## Summary of mean nearest-neighbour distance, band gap and lattice parameter c for crystals of space group Immm that contain palladium

The following table contains calculated values of the mean nearest-neighbour distance, band gap and lattice parameter c for 6 crystals of space group Immm that contain palladium. The calculations were performed in CP2K with optB88-vdW.

```
crystal  mean nearest-neighbour distance (Å)  band gap (eV)  c (Å)
VPd2                                  2.6975            0.0  8.324
NbPd2                                 2.8121            0.0  8.454
TaPd2                                 2.7930            0.0  8.495
K2PdO2                                2.3512            1.4  8.503
K2PdS2                                2.7372            1.0  9.322
K2PdSe2                               2.8605            0.7  9.648
```

As a rule, though not without exceptions, the crystals with the larger lattice parameter c are also those with the larger band gap. This does not hold for K2PdSe2 and K2PdO2. The lattice parameter c is 9.648 Å for K2PdSe2 and 8.503 Å for K2PdO2, whereas the band gap is 0.7 eV for K2PdSe2 and 1.4 eV for K2PdO2, so that the band gap of K2PdSe2 is smaller. The lattice parameter c ranges from 8.324 Å for VPd2 to 9.648 Å for K2PdSe2. For NbPd2 and K2PdO2, the lattice parameter c differs only slightly (8.454 Å against 8.503 Å), whereas the band gap differs markedly (0.0 eV against 1.4 eV).